This table collects calculated change in volume per atom, distance to the site's neighbours and maximum gap near the Fermi level for 12 gallium-doped crystals, obtained with PBEsol in the unnamed code.

| crystal | crystal structure | defect | change in volume (%) | mean distance to neighbours (Å) | max. gap near the Fermi level (eV) |
|---|---|---|---|---|---|
| YAl3B4O12 | R32 | Ga-doped, cell of 40 atoms | 2.45 | 1.771 | 4.796 |
| Si3GeO8 | C2 | Ga-doped, cell of 48 atoms | 1.20 | 1.815 | 4.490 |
| MgSiO3 | Cmcm | Ga-doped, cell of 30 atoms | 3.02 | 1.958 | 4.482 |
| ZrHfGe2O8 | I-4 | Ga-doped, cell of 24 atoms | 0.84 | 1.858 | 3.986 |
| C | P6_3/mmc | Ga-doped, cell of 72 atoms | 2.57 | 1.798 | 2.397 |
| CuPN2 | I-42d | Ga-doped, cell of 32 atoms | 2.41 | 1.893 | 1.941 |
| In2Si2O7 | Fd-3m | Ga-doped, cell of 44 atoms | 2.04 | 1.964 | 1.794 |
| Al2AsP | P3m1 | Ga-doped, cell of 48 atoms | −0.04 | 2.415 | 1.369 |
| Zn2Si2As3P | C2 | Ga-doped, cell of 48 atoms | 0.35 | 2.404 | 1.030 |
| ZnCu2SiSe4 | I-4 | Ga-doped, cell of 32 atoms | 1.33 | 2.491 | 0.409 |
| Mg2Zn2Hg3Te7 | Cm | Ga-doped, cell of 28 atoms | 1.31 | 2.734 | 0.258 |
| ZnGeAs2 | I-42d | Ga-doped, cell of 40 atoms | −0.19 | 2.438 | 0.202 |

As a tendency, distance to the site's neighbours and maximum gap near the Fermi level move in opposite directions across these crystals. The tendency does not hold for Ga-doped MgSiO3 and Ga-doped C. With 1.958 Å against 1.798 Å, Ga-doped MgSiO3 leads in distance to the site's neighbours, while its maximum gap near the Fermi level of 4.482 eV is larger than the 2.397 eV of Ga-doped C. Almost the same distance to the site's neighbours (1.858 Å for Ga-doped ZrHfGe2O8, 1.893 Å for Ga-doped CuPN2) goes with a clearly different maximum gap near the Fermi level (3.986 eV against 1.941 eV).